# Band gaps of crystals that contain cadmium

For 10 crystals that contain cadmium we compute the band gaps with HSE06, using the unnamed code, and collect the results in the table below. We take the crystal structures from relaxations carried out beforehand with r2SCAN. We derive the mean atomic mass from the formula alone, not from the calculations.

\begin{tabular}{lrrr}
\hline
crystal & structure & mean atomic mass (u) & band gap (eV) \\
\hline
CdSiP2 & I-42d & 50.61 & 2.0 \\
Cd5Te2SeS2 & R3m & 96.03 & 0.9 \\
Zn2Cd2Te3Se & P3m1 & 102.17 & 1.1 \\
MgCd2HgS4 & I-42m & 72.24 & 2.2 \\
MgZn2Cd2Te5 & R3m & 101.79 & 1.7 \\
CdSnO3 & R3c & 55.82 & 2.5 \\
Zn3Cd3Se2S4 & P3m1 & 68.30 & 2.2 \\
Cd5Se4S & R3m & 91.00 & 1.5 \\
Zn2CdSe3 & Imm2 & 80.01 & 2.0 \\
Zn2Cd3Te5 & R3m & 110.60 & 1.6 \\
\hline
\end{tabular}

The band gap spans a range from 0.9 eV for Cd5Te2SeS2 to 2.5 eV for CdSnO3. Crystals with a higher mean atomic mass mostly have a smaller band gap.

Compare Zn2Cd3Te5 with Cd5Te2SeS2. The mean atomic mass of Zn2Cd3Te5 is higher (110.60 u against 96.03 u), while its band gap is larger (1.6 eV against 0.9 eV). Another exception involves MgCd2HgS4 and CdSiP2. Although MgCd2HgS4 has the higher mean atomic mass of the two, 72.24 u compared with 50.61 u, its band gap (2.2 eV) is larger than that of CdSiP2 (2.0 eV). If we separate the 4 crystals that contain tellurium from the rest, their mean band gap is 1.3 eV, against 2.1 eV for the remainder.